Point defects in crystals that contain nitrogen: density of states near the Fermi level and defect formation energy

We consider 10 point defects in crystals that contain nitrogen. Their density of states near the Fermi level and defect formation energy were calculated with GPAW 26.7.0 at the r2SCAN level and are listed below.

```json
[
  {"crystal": "B4AsN3", "crystal structure": "Pmm2", "defect": "As vacancy, cell of 31 atoms", "DOS within 0.4 eV of the Fermi level (states/eV per atom)": 0.08, "defect formation energy (eV)": -0.8},
  {"crystal": "Hf2Nb2PC2N", "crystal structure": "I4/mmm", "defect": "P vacancy, cell of 31 atoms", "DOS within 0.4 eV of the Fermi level (states/eV per atom)": 0.37, "defect formation energy (eV)": -0.4},
  {"crystal": "TaNbN2", "crystal structure": "Cm", "defect": "Ta-on-Nb antisite (site 2 of 2), cell of 24 atoms", "DOS within 0.4 eV of the Fermi level (states/eV per atom)": 0.06, "defect formation energy (eV)": 0.0},
  {"crystal": "ZrN", "crystal structure": "NiAs type", "defect": "Zr vacancy, cell of 35 atoms", "DOS within 0.4 eV of the Fermi level (states/eV per atom)": 0.26, "defect formation energy (eV)": 0.4},
  {"crystal": "Al2PN", "crystal structure": "R-3m", "defect": "Al-on-P antisite, cell of 28 atoms", "DOS within 0.4 eV of the Fermi level (states/eV per atom)": 0.13, "defect formation energy (eV)": 1.1},
  {"crystal": "HfTa2Nb3N6", "crystal structure": "Amm2", "defect": "Nb vacancy (site 1 of 3), cell of 23 atoms", "DOS within 0.4 eV of the Fermi level (states/eV per atom)": 0.25, "defect formation energy (eV)": 1.7},
  {"crystal": "Hf4CN3", "crystal structure": "Pm-3m", "defect": "Hf vacancy (next to 6 N), cell of 31 atoms", "DOS within 0.4 eV of the Fermi level (states/eV per atom)": 0.21, "defect formation energy (eV)": 2.2},
  {"crystal": "Zr2Ti3N5", "crystal structure": "C2/m", "defect": "Zr vacancy, cell of 29 atoms", "DOS within 0.4 eV of the Fermi level (states/eV per atom)": 0.31, "defect formation energy (eV)": 2.6},
  {"crystal": "HfTi2CN2", "crystal structure": "P-3m1", "defect": "Hf vacancy, cell of 23 atoms", "DOS within 0.4 eV of the Fermi level (states/eV per atom)": 0.21, "defect formation energy (eV)": 3.2},
  {"crystal": "Al2InPN2", "crystal structure": "P3m1", "defect": "N vacancy (next to 3 Al and 1 In), cell of 23 atoms", "DOS within 0.4 eV of the Fermi level (states/eV per atom)": 0.14, "defect formation energy (eV)": 3.2}
]
```

Sorting the crystals by defect formation energy gives no recognizable order in the density of states near the Fermi level. Of the crystals listed, the P vacancy in Hf2Nb2PC2N has the highest density of states near the Fermi level, 0.37 states/eV per atom, and the Ta-on-Nb antisite in TaNbN2 the lowest, 0.06 states/eV per atom. A mean density of states near the Fermi level of 0.26 states/eV per atom is found for the 4 crystals that contain hafnium, compared with 0.16 states/eV per atom for the rest.

All defects considered are neutral. Their energies are given for atoms exchanged with the pure elements.